# Worked example with crystals that contain germanium and their density and mean nearest-neighbour distance

We calculated the density and mean nearest-neighbour distance for 8 crystals that contain germanium and collected the results in the table below. The method was SevenNet-l3i5, and the program was SevenNet. We did not calculate the mean atomic mass. It came straight from the formula of each crystal.

```
crystal      structure  density (g/cm³)  mean atomic mass (u)  mean nearest-neighbour distance (Å)
V3Ge             Pm-3n             6.92                    56                                 2.45
Si2GeSnC2         Imm2             4.98                    45                                 2.06
LaGeNO2     I2_12_12_1             7.08                    52                                 2.07
Hf3Co2Ge3         Cmcm            11.14                   109                                 2.52
Co3NiSi3Ge          R3             7.15                    49                                 2.35
Ca3GeO           Pm-3m             3.26                    42                                 2.57
CaGaGeH           P3m1             4.24                    46                                 2.10
Zn2GeO4         spinel             5.88                    38                                 1.90
```

When we sorted the crystals by mean atomic mass, the density mostly rose along with it: where the mean atomic mass was higher, the density was usually higher too. Not all crystals followed this. Compared with Co3NiSi3Ge, V3Ge had a higher mean atomic mass, 56 u against 49 u, and still a lower density, 6.92 g/cm³ against 7.15 g/cm³. At first it may seem odd that V3Ge was less dense than Co3NiSi3Ge while having heavier atoms. The explanation was the space each atom occupied, 13.533 Å³ for V3Ge against 11.388 Å³ for Co3NiSi3Ge. Density is mean atomic mass divided by volume per atom, and here the volume won. Of all the crystals, Hf3Co2Ge3 had the highest density (11.14 g/cm³), while Ca3GeO had the lowest (3.26 g/cm³).